Point defects in crystals that contain germanium and their maximum atomic spin moment and density of states near the Fermi level

Here we collect the maximum atomic spin moment and density of states near the Fermi level of 17 point defects in crystals that contain germanium. The values come from calculations with r2SCAN, run in the unnamed plane-wave code. These calculations start from structures relaxed beforehand with PBEsol.

<table>
<tr><th>crystal</th><th>crystal structure</th><th>defect</th><th>max. spin moment of an atom (μB)</th><th>DOS within 0.4 eV of the Fermi level (states/eV per atom)</th></tr>
<tr><td>CoNi2RuGe4</td><td>Pm</td><td>Co vacancy (site 2 of 2), cell of 31 atoms</td><td>0.9</td><td>0.3</td></tr>
<tr><td>CoIrSiGe</td><td>P2_1</td><td>Si vacancy, cell of 31 atoms</td><td>1.1</td><td>0.3</td></tr>
<tr><td>Ni4Si3Ge</td><td>Pm</td><td>Mn-doped, cell of 32 atoms</td><td>1.4</td><td>0.3</td></tr>
<tr><td>FeGe</td><td>P2_13</td><td>Co-doped, cell of 32 atoms</td><td>1.8</td><td>0.7</td></tr>
<tr><td>Fe2SiGe</td><td>P-6m2</td><td>Sn-doped, cell of 36 atoms</td><td>2.0</td><td>0.6</td></tr>
<tr><td>CoPt3Si2Ge2</td><td>Pm</td><td>Co-on-Si antisite (6-fold site), cell of 32 atoms</td><td>2.2</td><td>0.3</td></tr>
<tr><td>HfFeGe</td><td>P-62m</td><td>Ge vacancy (next to 3 Fe and 6 Hf), cell of 26 atoms</td><td>2.4</td><td>0.7</td></tr>
<tr><td>Si7Ge2SnC6</td><td>Pm</td><td>Fe-doped, cell of 32 atoms</td><td>2.4</td><td>0.1</td></tr>
<tr><td>Sr2Ni2SiGe</td><td>Pmm2</td><td>12.5% Fe</td><td>2.5</td><td>0.7</td></tr>
<tr><td>Al2Co3GeO8</td><td>Imm2</td><td>Co vacancy (4-fold site), cell of 27 atoms</td><td>2.6</td><td>0.3</td></tr>
<tr><td>Ni2Pd2SiGe3</td><td>Pm</td><td>25% Mn, +3% biaxial strain in the (001) plane</td><td>2.9</td><td>0.3</td></tr>
<tr><td>NiPd2RuGe2</td><td>P-4m2</td><td>Fe-doped, cell of 24 atoms</td><td>3.2</td><td>0.6</td></tr>
<tr><td>FeCo3Ni3Ge</td><td>P4mm</td><td>Mn-doped, cell of 32 atoms</td><td>3.2</td><td>0.7</td></tr>
<tr><td>LaMn2Ge2</td><td>I4/mmm</td><td>In-doped, cell of 25 atoms</td><td>3.3</td><td>0.7</td></tr>
<tr><td>Mn2IrGe</td><td>F-43m</td><td>Sn-doped, cell of 32 atoms</td><td>3.4</td><td>0.8</td></tr>
<tr><td>Mn2CoIrGe2</td><td>P-6m2</td><td>Cu-doped, cell of 36 atoms</td><td>3.5</td><td>0.5</td></tr>
<tr><td>Ge3Sn</td><td>P3m1</td><td>Mn-doped, cell of 36 atoms</td><td>3.6</td><td>0.1</td></tr>
</table>

The maximum atomic spin moment and the density of states near the Fermi level show no clear relation in this table. The 3 crystals that contain manganese have a mean maximum atomic spin moment of 3.4 μB. The others have a mean of 2.3 μB.